# Crystals of space group P4/mmm that contain silver: elastic constant C11, elastic constant C12 and formation energy

The values in this table are elastic constant C11, elastic constant C12 and formation energy for 18 crystals of space group P4/mmm that contain silver, calculated in UPET at the PET-OMat-S level.

```
crystal   C11 (GPa)  C12 (GPa)  formation energy (eV/atom)
Li2AgN        90.01        7.6                      -0.161
BaGa4Ag3      85.70       26.9                      -0.192
In2AgSn       68.46       32.6                       0.013
La2CuAg       75.90       38.9                      -0.198
Mn2ZnAg      132.56       45.6                       0.176
Cu2AgN       235.23       55.9                       0.341
ScAgSe2      104.72       59.5                      -0.952
Al9CuAg2     100.05       64.7                       0.021
InAg6Sn       81.83       70.0                      -0.026
Al3Co2Ag     224.65       84.5                      -0.421
NiAg2Ru      211.74       85.2                       0.478
ZnAgPt2      249.19       90.8                      -0.296
Zr2NiAg      117.67      106.5                      -0.190
Al3Ni2Ag     184.12      106.9                      -0.453
Al4Ni3Ag     186.78      113.6                      -0.504
Ti3Ag5       107.42      121.5                       0.068
Co2AgIr      246.23      132.5                       0.368
TiAgIr2      315.84      148.6                      -0.291
```

Looking at the formation energy, the range runs from -0.952 eV/atom for ScAgSe2 up to 0.478 eV/atom for NiAg2Ru. I could not see any consistent connection between the formation energies and the elastic constants C12 in this set. ZnAgPt2 and TiAgIr2 almost match in formation energy (-0.296 eV/atom, -0.291 eV/atom), and still the elastic constant C12 separates them clearly (90.8 GPa, 148.6 GPa).